# Elastic constant C13, elastic constant C11 and band gap of crystals of three elements

For 9 crystals of three elements, elastic constant C13, elastic constant C11 and band gap were computed at the PBE+D3 level with CP2K 2026.2, as listed below.

```
crystal,C13 (GPa),C11 (GPa),band gap (eV)
ZnSiN2 (R3m),83.6,310.8,0.787
LaLuO3 (P3m1),78.7,211.8,4.107
GaAgSe2 (I-42d),50.3,75.3,0.280
GaInS3 (R3c),43.2,126.0,0.194
GaAlAs2 (P4/mmm),41.9,114.1,0.000
LiAgF2 (R-3m),24.5,78.5,1.812
AlInBi2 (R3m),22.8,65.7,0.000
Ga2SeS (P-6m2),10.0,99.5,0.904
SnPbBr6 (R3),7.9,22.2,1.356
```

ZnSiN2 has the highest elastic constant C13 in the table, 83.6 GPa, and SnPbBr6 the lowest, 7.9 GPa. The elastic constant C11 and the elastic constant C13 tend to increase together across the table. Counterexample: GaAlAs2, elastic constant C11 114.1 GPa, elastic constant C13 41.9 GPa, against GaAgSe2, elastic constant C11 75.3 GPa, elastic constant C13 50.3 GPa. The elastic constant C11 is higher for GaAlAs2, the elastic constant C13 lower.